Crystals that contain tantalum: longitudinal speed of sound and maximum zone-centre phonon frequency without LO shift

Here you will find calculated values of the longitudinal speed of sound and maximum zone-centre phonon frequency without LO shift for 15 crystals that contain tantalum. The calculations were done with SevenNet-l3i5 in SevenNet. The mean atomic mass in the table is not a result of the calculations. It follows directly from the chemical formula.

```
crystal      structure  longitudinal speed of sound (km/s)  max. phonon at Γ, no LO shift (cm⁻¹)  mean atomic mass (u)
TaNb5Al4Mo6         C2                                5.80                                 327.9                 83.07
TaNbP2            Pmma                                4.97                                 374.4                 83.95
Hf2TaNb2C5         R3m                                6.72                                 648.9                 78.38
K2TaSbO6         Fm-3m                                7.31                                 850.3                 47.69
Ta3NbIr4        I4/mmm                                4.44                                 168.6                175.58
TaW3Si5             Cm                                5.24                                 445.4                 96.99
Mg4Ta2O9          P321                                5.11                                 797.6                 40.21
SrTaNO2           P4mm                                5.55                                 697.5                 62.91
YTiTa2O8            C2                                4.99                                 751.4                 52.22
CsLiTa2O6       P4/mmm                                6.46                                 797.6                 59.77
ScZrTaO6        P4_2nm                                7.18                                 785.3                 45.90
LuY5Ta2O14        C2/m                                5.87                                 902.2                 54.79
LaTi2TaO8        I-4m2                                5.85                                 844.7                 45.30
TaNb3Sb2As2       Pmm2                                4.94                                 252.2                106.63
Ta2Nb3P5          C2/m                                4.83                                 362.3                 79.55
```

Crystals with a higher maximum zone-centre phonon frequency without LO shift mostly have a higher longitudinal speed of sound as well, though not in every case. Not every pair follows the trend. Mg4Ta2O9, whose maximum zone-centre phonon frequency without LO shift is higher than that of Hf2TaNb2C5 (797.6 cm⁻¹ versus 648.9 cm⁻¹), has a longitudinal speed of sound of 5.11 km/s, which is lower than the 6.72 km/s found for Hf2TaNb2C5. Another case is YTiTa2O8, whose maximum zone-centre phonon frequency without LO shift of 751.4 cm⁻¹ is higher than the 327.9 cm⁻¹ of TaNb5Al4Mo6, while its longitudinal speed of sound, 4.99 km/s, is lower than the 5.80 km/s of TaNb5Al4Mo6. The highest longitudinal speed of sound in the table belongs to K2TaSbO6, at 7.31 km/s. The lowest belongs to Ta3NbIr4, at 4.44 km/s.